For 6 crystals of space group R-3m, the band gap and effective electron mass were calculated with r2SCAN+rVV10 using VASP 6.6.1, and the results are collected in the table below. Before these calculations, all structures had been relaxed with r2SCAN. Note on the mean atomic mass: it follows from the composition and is not an output of the calculations.

```
crystal     mean atomic mass (u)  band gap (eV)  electron mass (mₑ)
Cs2LiLuCl6                  66.0            5.9                 1.4
Rb2LiLuCl6                  56.6            5.8                 0.9
SnSiO4                      35.1            3.5                 0.6
ZnGeO2                      42.5            0.6                 0.4
Sn2SeO3                     60.7            2.1                 0.3
Ge5SnN8                     42.4            1.8                 0.2
```

There is a broad tendency for a larger band gap to go with a larger effective electron mass. Sn2SeO3 and ZnGeO2 go against this tendency. Sn2SeO3 has the larger band gap (2.1 eV against 0.6 eV), yet its effective electron mass is smaller (0.3 mₑ against 0.4 mₑ). The largest effective electron mass in the table belongs to Cs2LiLuCl6, at 1.4 mₑ, and the smallest to Ge5SnN8, at 0.2 mₑ. For the 3 entries that contain tin, the mean effective electron mass comes to 0.4 mₑ. For all other entries it is 0.9 mₑ. Although the band gap of Cs2LiLuCl6 (5.9 eV) is close to that of Rb2LiLuCl6 (5.8 eV), their effective electron mass differs markedly: 1.4 mₑ against 0.9 mₑ.